The following values of mean nearest-neighbour distance and density for 10 crystals that contain germanium are calculated, not measured. The calculations used SevenNet-l3i5 as implemented in SevenNet 0.13.0. The mean atomic mass column is derived from the formula, not from the calculations.

| crystal | structure | mean nearest-neighbour distance (Å) | density (g/cm³) | mean atomic mass (u) |
|---|---|---|---|---|
| Rh6GePb | P-6m2 | 2.734 | 12.113 | 112.16 |
| Ni3PtSi2Ge2 | Pm | 2.346 | 8.651 | 71.57 |
| Co2Ni2Si3Ge | Pm | 2.299 | 6.607 | 49.02 |
| YGe | Cmcm | 2.841 | 5.834 | 80.77 |
| Ge3N4 | I-43d | 1.864 | 5.604 | 39.13 |
| ZrGeO4 | P2_1/c | 1.943 | 5.514 | 37.98 |
| Si2GeN4 | Imma | 1.838 | 4.869 | 26.40 |
| Y2SiGeO7 | Cm | 1.796 | 4.217 | 35.50 |
| Si3GeC2 | Cmc2_1 | 1.916 | 3.430 | 30.15 |
| Si9Ge | I-4m2 | 2.375 | 2.605 | 32.54 |

YGe has the largest mean nearest-neighbour distance in the table, at 2.841 Å, while Y2SiGeO7 has the smallest, at 1.796 Å. Where the mean atomic mass is higher, the mean nearest-neighbour distance is usually larger too, although the relation is not strict. Ge3N4 does not follow this pattern: its mean atomic mass is higher than that of Si9Ge (39.13 u against 32.54 u), yet its mean nearest-neighbour distance is smaller (1.864 Å against 2.375 Å).